## On the minimum direct gap and ionisation energy of films with (110) faces

The following table gives the calculated minimum direct gap and ionisation energy of 8 films with (110) faces. The calculations were carried out with PBE+D3(BJ) in Quantum ESPRESSO. Prior to these calculations, the structures had been relaxed with PBEsol.

<table>
<tr><th>crystal</th><th>crystal structure</th><th>film</th><th>minimum direct gap (eV)</th><th>ionisation energy (eV)</th></tr>
<tr><td>RbH(110)</td><td>rock salt</td><td>6.3 Å</td><td>2.169</td><td>3.075</td></tr>
<tr><td>SrCaSbI(110)</td><td>P4/mmm</td><td>16.5 Å</td><td>0.247</td><td>3.412</td></tr>
<tr><td>BAs(110)</td><td>zinc blende</td><td>13.5 Å</td><td>1.546</td><td>5.094</td></tr>
<tr><td>CsI(110)</td><td>rock salt</td><td>13.5 Å</td><td>3.508</td><td>5.110</td></tr>
<tr><td>RbCl(110)</td><td>CsCl type</td><td>8.2 Å</td><td>4.219</td><td>5.438</td></tr>
<tr><td>AgCl(110)</td><td>–</td><td>10 Å, Ag at the surface</td><td>1.002</td><td>5.438</td></tr>
<tr><td>CdSe(110)</td><td>zinc blende</td><td>8.6 Å</td><td>1.398</td><td>5.658</td></tr>
<tr><td>GaN(110)</td><td>zinc blende</td><td>11.1 Å</td><td>1.633</td><td>5.747</td></tr>
</table>

The largest minimum direct gap in the table is found for RbCl(110) (4.219 eV), and the smallest minimum direct gap for SrCaSbI(110) (0.247 eV). Within this set of crystals, the ionisation energy shows no evident dependence on the minimum direct gap.